Computed elastic constant C13, estimated Vickers hardness and band gap of selected crystals that contain indium

The table below gives the elastic constant C13, estimated Vickers hardness and band gap of 6 crystals that contain indium, all calculated with PBE+D3 in CP2K 2026.2. It should be borne in mind that calculations of this sort cannot establish whether all of these crystals can be made. Some exist only on paper.

```
crystal     structure  C13 (GPa)  estimated Vickers hardness (GPa)  band gap (eV)
AlInP2            R3m      38.49                               5.7           1.40
AlIn2AsP2        P3m1      35.36                               4.9           0.49
InAlSb2           R3m      24.38                               3.7           0.30
In2BP3          I-4m2      59.67                               5.9           0.29
Ga3In2As4P        R3m      30.90                               5.1           0.00
AlIn3SbAs3       P3m1      27.23                               3.7           0.00
```

The elastic constant C13 is highest for In2BP3 and lowest for InAlSb2, the two values being 59.67 GPa and 24.38 GPa. On the whole, the estimated Vickers hardness is higher where the elastic constant C13 is higher. Compared with Ga3In2As4P, AlIn2AsP2 has the higher elastic constant C13 (35.36 GPa against 30.90 GPa) and yet the lower estimated Vickers hardness (4.9 GPa against 5.1 GPa).